Each of the 6 films that contain cadmium below appears with its minimum direct gap and electron affinity. The values come from calculations with PBEsol in GPAW 26.7.0 with local orbitals. Before these calculations, the crystal structures had been relaxed with r2SCAN.

```
crystal          crystal structure    film  minimum direct gap (eV)  electron affinity (eV)
Cd3SeS2(100)                  Imm2   8.4 Å                    1.568                    4.40
ZnCd2Te2Se(010)               Imm2   4.4 Å                    1.648                    3.59
HgCdTe2(11-20)                P3m1   4.6 Å                    2.078                    3.25
CdGeP2(110)                  I-42d   4.0 Å                    1.206                    4.37
Cd2SeS(100)                 Pmn2_1   4.2 Å                    2.185                    3.72
CdS(10-10)                wurtzite  10.7 Å                    1.440                    4.60
```

Of all entries, CdS(10-10) shows the largest electron affinity (4.60 eV), while HgCdTe2(11-20) shows the smallest (3.25 eV). The table shows a tendency for the minimum direct gap to decrease as the electron affinity increases. Cd3SeS2(100) and CdGeP2(110) run against this trend: Cd3SeS2(100) has the larger electron affinity (4.40 eV against 4.37 eV), yet its minimum direct gap is larger, 1.568 eV against 1.206 eV. Averaged over the 3 crystals that contain sulfur, the electron affinity comes to 4.24 eV, compared with 3.74 eV for the rest.